# Crystals of two elements and their calculated volume per atom and density

The table below lists the volume per atom and density of 8 crystals of two elements, which we calculate with PBE in the unnamed code.

```
crystal	structure	volume per atom (Å³)	density (g/cm³)
KC4	I4_1/amd	17.2	1.7
ScB4	P4/mmm	9.6	3.1
Be5Sn	P-6m2	12.7	3.6
Cu2Cl	cubic Laves	15.6	5.8
SbC	rock salt	14.7	7.6
AlCu5	P-3m1	12.5	7.6
ZrTa3	P6_3/mmc	20.6	12.8
WC	NiAs type	10.6	15.3
```

Across the table, the volume per atom gives no clear indication of the density. Dividing the mean atomic mass (in u) by the volume per atom (in Å³) and multiplying by 1.6605 gives the density in g/cm³. The density is highest for WC, at 15.3 g/cm³, and lowest for KC4, at 1.7 g/cm³.